The table below gives maximum atomic spin moment and band gap for 9 crystals that contain fluorine, all calculated with rSCAN using VASP. Structure relaxation was done earlier with PBE, and I kept those structures here.

```
crystal,structure,max. spin moment of an atom (μB),band gap (eV)
DyBi2O4F,P4/mmm,4.8,0.176
RbKMn2F6,Fm-3m,4.6,3.619
MnCoCl2F2,Cmmm,4.5,0.938
BaMnSbF,P4/nmm,4.1,1.021
CrCoCl2F2,Cmmm,3.4,0.000
RbKCo2F6,Fm-3m,2.7,0.000
CoNiCl2F2,Cmmm,2.7,0.877
K2NaMoF6,Fm-3m,2.6,2.912
K2NiF4,I4/mmm,1.8,2.477
```

The largest maximum atomic spin moment in the table belongs to DyBi2O4F (4.8 μB), the smallest to K2NiF4 (1.8 μB). Knowing the band gap of a crystal here tells you little about its maximum atomic spin moment. Mean maximum atomic spin moment: 4.4 μB for the 3 crystals that contain manganese, 3.0 μB for all others.